## Calculated band gaps of crystals of space group I-4 that contain sulfur

For 10 crystals of space group I-4 that contain sulfur, the table gives the band gaps as obtained from HSE06@PBE calculations carried out with GPAW 26.7.0. The geometries entering these calculations come from an earlier relaxation with PBEsol. The mean atomic mass in the table is not a result of the calculations but follows directly from the chemical formula.

| crystal | mean atomic mass (u) | band gap (eV) |
|---|---|---|
| BeSO4 | 18 | 9.1 |
| Al2CdS4 | 42 | 4.0 |
| NaLiGa2S4 | 37 | 3.9 |
| LiGeBS4 | 31 | 3.6 |
| Al2HgS4 | 55 | 3.3 |
| Ga2HgS4 | 67 | 2.7 |
| NaIn2AgS4 | 61 | 2.1 |
| Li2GePbS4 | 53 | 2.0 |
| In2HgS4 | 80 | 2.0 |
| Zr2HfSnS8 | 61 | 1.9 |

On the whole, the mean atomic mass is lower where the band gap is larger. An exception is found in Ga2HgS4 and Li2GePbS4, where the crystal with the larger band gap, Ga2HgS4 (2.7 eV against 2.0 eV), has the higher mean atomic mass, 67 u against 53 u.

The band gap ranges from 1.9 eV for Zr2HfSnS8 to 9.1 eV for BeSO4. Only one element differs between the members of the series Al2HgS4 3.3 eV, Ga2HgS4 2.7 eV, In2HgS4 2.0 eV, moving down a group, and the band gap decreases throughout.